**Calculated volumes per atom of crystals of 5 elements**

The table below lists the volumes per atom of 9 crystals of 5 elements, calculated with GFN1-xTB in tblite. The mean atomic mass is not a calculated result. It follows directly from the formula.

| crystal | structure | mean atomic mass (u) | volume per atom (Å³) |
|---|---|---|---|
| AlGaIn2AsP3 | Pm | 61.77 | 24.162 |
| AlGa4SbAs3P | Cm | 68.34 | 24.087 |
| AlGaIn2As2P2 | Cm | 67.27 | 23.872 |
| AlGa3SbAsP2 | Pmm2 | 61.85 | 23.724 |
| Al2Ga2SbAs2P | Fmm2 | 62.00 | 23.445 |
| AlGa6InAs6P2 | Cm | 66.98 | 23.442 |
| Al2Ga4SbAs2P3 | Cm | 58.12 | 23.258 |
| Al2GaInAs2P2 | R3m | 56.29 | 22.869 |
| Al3Ga6In2SbP12 | C2 | 50.93 | 22.835 |

By and large, mean atomic mass increases along with volume per atom across these crystals. One exception: AlGaIn2AsP3 has the larger volume per atom (24.162 Å³ against 23.442 Å³ for AlGa6InAs6P2), yet its mean atomic mass (61.77 u) is lower than that of AlGa6InAs6P2 (66.98 u). Of all entries, AlGaIn2AsP3 has the largest volume per atom at 24.162 Å³, while Al3Ga6In2SbP12 has the smallest at 22.835 Å³.